**Fermi velocity and density of states near the Fermi level of crystals of two elements from calculation**

Calculations with optB86b-vdW in VASP 6.6.1 supply the Fermi velocity and density of states near the Fermi level of 9 crystals of two elements, and the table collects the results. It should be kept in mind that the geometries come from a prior relaxation with PBEsol. While the other values are calculated, the mean atomic mass simply follows from the chemical formula of each crystal.

```
crystal           mean Fermi velocity (×10⁵ m/s)  DOS within 0.2 eV of the Fermi level (states/eV per atom)  mean atomic mass (u)
TiN (rock salt)                             7.11                                                      0.414                 30.94
TiGe2 (Immm)                                5.50                                                      0.560                 64.38
TiIr (Pmma)                                 4.12                                                      0.851                120.04
ScS (rock salt)                             7.43                                                      0.511                 38.51
MgAu (CsCl type)                           13.49                                                      0.280                110.64
RuRe (CsCl type)                            3.89                                                      1.770                143.64
NiRu (R-3m)                                 3.68                                                      1.306                 79.88
AlNi (CsCl type)                            7.48                                                      0.407                 42.84
YGa2 (P6/mmm)                               6.39                                                      0.409                 76.12
```

A general trend links the two properties, in that a higher density of states near the Fermi level usually comes with a lower Fermi velocity. ScS and YGa2 run against this tendency. ScS has the higher density of states near the Fermi level (0.511 states/eV per atom against 0.409 states/eV per atom), while its Fermi velocity of 7.43 ×10⁵ m/s is higher than the 6.39 ×10⁵ m/s of YGa2.